# Results for crystals that contain yttrium: calculated static permittivity, band gap and electronic permittivity

The table below lists the static permittivity, band gap and electronic permittivity of 14 crystals that contain yttrium, calculated with PBEsol in VASP 6.6.1.

```
crystal    structure  static relative permittivity  band gap (eV)  electronic relative permittivity
YAlInN3         P3m1                          39.3           1.52                              8.36
YTlS2       P6_3/mmc                          22.2           1.30                              7.64
Y2S3           P-3m1                          20.5           1.60                              7.47
Y4TeSeO4        Cmmm                          32.4           1.55                              6.77
YAlGaN3         P3m1                          12.3           1.71                              6.62
YAl3N4            Cm                          10.8           2.41                              5.52
YTaSi2O8         I-4                          16.2           3.42                              4.58
YInO3            R3c                          14.1           2.66                              4.51
YGa3O6            R3                          16.5           2.87                              4.47
LuYV2O8        I-4m2                          11.7           2.88                              4.41
YCl3          P6_3/m                           9.1           3.99                              4.02
RbYO2           R-3m                          15.3           3.57                              3.76
Y2SiGeO7          Cm                          10.1           4.45                              3.39
Cs2NaYCl6      Fm-3m                          10.0           5.04                              2.85
```

Among the crystals in the table, YAlInN3 has the highest static permittivity, at 39.3, and YCl3 has the lowest static permittivity, at 9.1. Crystals with a higher static permittivity tend to have a smaller band gap, although the trend is not without exceptions. An exception is YTaSi2O8. Its static permittivity (16.2) is higher than that of YAl3N4 (10.8), yet its band gap, 3.42 eV, is larger than the 2.41 eV of YAl3N4. A further exception concerns YGa3O6 and YAlGaN3: YGa3O6 has the higher static permittivity (16.5 against 12.3), yet its band gap is larger than that of YAlGaN3 (2.87 eV against 1.71 eV).